We calculated transverse speed of sound, density and elastic constant C12 for 15 crystals of space group P6/mmm with MACE-MPA-0, using MACE 0.3.16. The table gives the results.

| crystal | transverse speed of sound (km/s) | density (g/cm³) | C12 (GPa) |
|---|---|---|---|
| SrGa2 | 2.56 | 4.8 | 23.3 |
| LaGa2 | 2.77 | 6.4 | 28.0 |
| LaMg2Al3 | 3.32 | 3.4 | 29.9 |
| ThAl2 | 2.97 | 6.8 | 53.1 |
| Y3ScB8 | 5.41 | 4.8 | 59.4 |
| HfB2 | 4.54 | 11.1 | 75.5 |
| RhPb | 1.83 | 11.9 | 81.4 |
| LaNi3B2 | 3.30 | 7.7 | 86.3 |
| WO3 | 3.99 | 6.1 | 91.6 |
| CdCo | 1.96 | 8.1 | 95.6 |
| CoAgRu2 | 2.30 | 9.0 | 110.0 |
| NbCo6Ge6 | 3.00 | 8.6 | 129.7 |
| WB2 | 3.28 | 13.0 | 133.9 |
| TaCo6Ge6 | 2.92 | 9.5 | 147.1 |
| YIr5 | 2.26 | 16.5 | 193.6 |

The density ranges from 3.4 g/cm³ for LaMg2Al3 to 16.5 g/cm³ for YIr5. In most cases, the density increases as the elastic constant C12 does. Against this tendency, CdCo has a higher elastic constant C12 than HfB2 (95.6 GPa against 75.5 GPa) and still a lower density (8.1 g/cm³ against 11.1 g/cm³). Averaged over the 3 crystals that contain lanthanum, the density is 5.8 g/cm³. For the rest it is 9.2 g/cm³.